**Effective electron mass and volume per atom in crystals of space group Pmn2_1 from calculations**

I calculated the effective electron mass and volume per atom of 7 crystals of space group Pmn2_1 with LDA. The program used was SIESTA. The results are collected in the table.

| crystal | electron mass (mₑ) | volume per atom (Å³) |
|---|---|---|
| MgHg2S3 | 0.08 | 23.8 |
| MgPb2S3 | 0.22 | 23.5 |
| MgCd2S3 | 0.17 | 23.5 |
| MgZn2S3 | 0.19 | 20.0 |
| HfTiO4 | 0.92 | 18.1 |
| TaNbO5 | 0.48 | 13.5 |
| Li2CdSiO4 | 0.41 | 10.5 |

Of all crystals in the table, MgHg2S3 has the largest volume per atom, at 23.8 Å³. Li2CdSiO4 has the smallest volume per atom, at 10.5 Å³. The effective electron mass and the volume per atom seem to move in opposite directions. There may be exceptions to this. The trend does not hold for HfTiO4 and Li2CdSiO4. HfTiO4 has an effective electron mass of 0.92 mₑ, while Li2CdSiO4 has 0.41 mₑ. However, HfTiO4 has a volume per atom of 18.1 Å³, which is larger than the 10.5 Å³ of Li2CdSiO4. The crystals MgZn2S3 20.0 Å³, MgCd2S3 23.5 Å³, MgHg2S3 23.8 Å³ differ in only one element. This element moves down the group, and the volume per atom increases each time. A mean volume per atom of 22.7 Å³ is found for the 4 crystals that contain sulfur. The remaining crystals give a mean of 14.0 Å³. Volumes from LDA are usually a little smaller than measured ones. As a result, the densities are slightly too high.